# Crystals that contain magnesium: volume per atom, band gap and density

This table holds calculated volume per atom, band gap and density for 13 crystals that contain magnesium. The method was LDA, and the program was CP2K. LDA usually gives volumes slightly smaller than measured ones. Densities therefore come out slightly too high. Calculations like these do not tell whether a crystal can actually be made. Several of the crystals here exist only on paper.

| crystal | structure | volume per atom (Å³) | band gap (eV) | density (g/cm³) |
|---|---|---|---|---|
| MgCdTe2 | Cm | 33.32 | 1.408 | 4.88 |
| MgZnCdHg3Te6 | P1 | 32.48 | 0.237 | 6.69 |
| MgHg2Te2Se | P3m1 | 31.46 | 0.000 | 6.68 |
| KMgSb | P4/nmm | 30.23 | 1.196 | 3.39 |
| MgBr2 | CdI2 type | 25.03 | 3.630 | 4.07 |
| MgSc | CsCl type | 22.11 | 0.000 | 2.60 |
| MgSn3S4 | Pm-3m | 21.90 | 0.000 | 4.82 |
| MgS2 | R-3m | 20.11 | 0.829 | 2.43 |
| Mg4Se3S | Pm-3m | 19.45 | 1.643 | 3.91 |
| Mg3Cu3P4 | P-43m | 17.29 | 0.000 | 3.72 |
| Mg2C | antifluorite | 13.08 | 1.936 | 2.57 |
| Mg2ZnGeO4 | P4/mmm | 10.33 | 0.000 | 5.04 |
| MgB2 | P6/mmm | 9.36 | 0.000 | 2.71 |

The band gap and the volume per atom show no clear relation in this table.